**Computed mean nearest-neighbour distance, work function, density of states near the Fermi level and band gap for films with (11-20) faces**

The table below gives mean nearest-neighbour distance, work function, density of states near the Fermi level and band gap for 12 films with (11-20) faces. All values were obtained from PBE calculations carried out in VASP.

| crystal | crystal structure | film | mean nearest-neighbour distance (Å) | work function (eV) | DOS within 0.2 eV of the Fermi level (states/eV per atom) | band gap (eV) |
|---|---|---|---|---|---|---|
| Ti2SnC(11-20) | P6_3/mmc | 4.8 Å | 2.2504 | 3.5 | 0.50 | 0.00 |
| Ti5Se2S3(11-20) | – | 8 Å, Se at the surface | 2.4634 | 3.8 | 0.69 | 0.00 |
| Nb2CN(11-20) | P3m1 | 5.0 Å | 2.0081 | 3.9 | 0.38 | 0.00 |
| Sc4Zr2Al3(11-20) | – | 7 Å, Zr at the surface | 2.9006 | 4.0 | 1.46 | 0.00 |
| AlAg(11-20) | WC type | 5.9 Å | 2.6738 | 4.1 | 0.35 | 0.00 |
| InAg(11-20) | P3m1 | 6.5 Å | 2.8770 | 4.1 | 0.38 | 0.00 |
| TiAs(11-20) | P6_3/mmc | 5.5 Å | 2.4672 | 4.3 | 0.67 | 0.00 |
| AlNiCu2(11-20) | P3m1 | 4.0 Å | 2.4310 | 4.5 | 0.85 | 0.00 |
| CoRh(11-20) | R-3m | 5.3 Å | 2.4804 | 4.5 | 1.32 | 0.00 |
| Co2NiSi6(11-20) | P-3m1 | 3.8 Å | 2.2929 | 4.7 | 0.52 | 0.00 |
| CoNiAs2(11-20) | P-3m1 | 5.4 Å | 2.3020 | 4.9 | 0.79 | 0.00 |
| CoNiPt2Si2(11-20) | R3m | 5.8 Å | 2.2958 | 5.0 | 0.83 | 0.00 |

For these crystals, knowing the mean nearest-neighbour distance says little about the density of states near the Fermi level.